**Single layers: minimum direct gap and mean nearest-neighbour distance**

This table lists minimum direct gap and mean nearest-neighbour distance for 11 single layers. All values were calculated with PBEsol in VASP 6.6.1.

| crystal | minimum direct gap (eV) | mean nearest-neighbour distance (Å) |
|---|---|---|
| MgHgCl4 | 2.8 | 2.5379 |
| GeSn3O4 | 2.6 | 2.1112 |
| W3MoSeS7 | 1.8 | 2.4053 |
| W2MoSe3S3 | 1.7 | 2.4345 |
| MgGeBr6 | 1.7 | 2.5135 |
| W4Se7S | 1.7 | 2.4810 |
| W2TeS3 | 1.6 | 2.4473 |
| Pt2SnSe6 | 1.3 | 2.5193 |
| YSb3Te6 | 1.1 | 2.9665 |
| LaYGeI2 | 0.4 | 3.0438 |
| Sc2In2Te2SeS3 | 0.2 | 2.6214 |

A larger minimum direct gap tends to go with a smaller mean nearest-neighbour distance. MgHgCl4 and W2MoSe3S3 run against this tendency. The minimum direct gap of MgHgCl4 is larger, at 2.8 eV against 1.7 eV. Yet its mean nearest-neighbour distance is larger, at 2.5379 Å against 2.4345 Å.